**Calculated defect formation energy and maximum shift of a host atom of copper vacancies**

This table contains 9 copper vacancies. For each, the defect formation energy and maximum shift of a host atom were calculated with PBE in VASP 6.6.1.

```
crystal    crystal structure                                                                   defect  defect formation energy (eV)  max. shift of a host atom (Å)
InCuSn2O6                 R3                                             Cu vacancy, cell of 39 atoms                          0.14                          0.127
Mg2Cu3Au                R-3m  Cu vacancy, −0.75% biaxial strain in the (0001) plane, cell of 23 atoms                          0.71                          0.086
Cu                    I4/mmm    Cu vacancy, −0.8% biaxial strain in the (001) plane, cell of 26 atoms                          1.07                          0.032
Mg2ZnCu3                R-3m                                             Cu vacancy, cell of 23 atoms                          1.01                          0.095
Al3Cu                 P4/mmm                                             Cu vacancy, cell of 31 atoms                          0.82                          0.095
GaCuS2                  P3m1   Cu vacancy, −4.5% biaxial strain in the (0001) plane, cell of 35 atoms                         -0.21                          0.199
Zr4CuHg               P4/mmm                                             Cu vacancy, cell of 23 atoms                          1.04                          0.061
LiCuO                   C2/m                               Cu vacancy (5-fold site), cell of 23 atoms                          0.38                          1.237
Al7Cu                   R-3m                                             Cu vacancy, cell of 31 atoms                          0.47                          0.066
```

Of all entries, the Cu vacancy in Cu has the highest defect formation energy (1.07 eV) and the Cu vacancy in GaCuS2 the lowest defect formation energy (-0.21 eV). As a tendency, the crystals with the larger maximum shifts of a host atom have the lower defect formation energies. The tendency does not hold for the Cu vacancy in Mg2ZnCu3 compared with the Cu vacancy in Al7Cu. Although the maximum shift of a host atom of the Cu vacancy in Mg2ZnCu3 is larger, at 0.095 Å against 0.066 Å, its defect formation energy of 1.01 eV is higher than the 0.47 eV of the Cu vacancy in Al7Cu. All defects carry no charge. Their energies refer to exchange of atoms with the pure elements.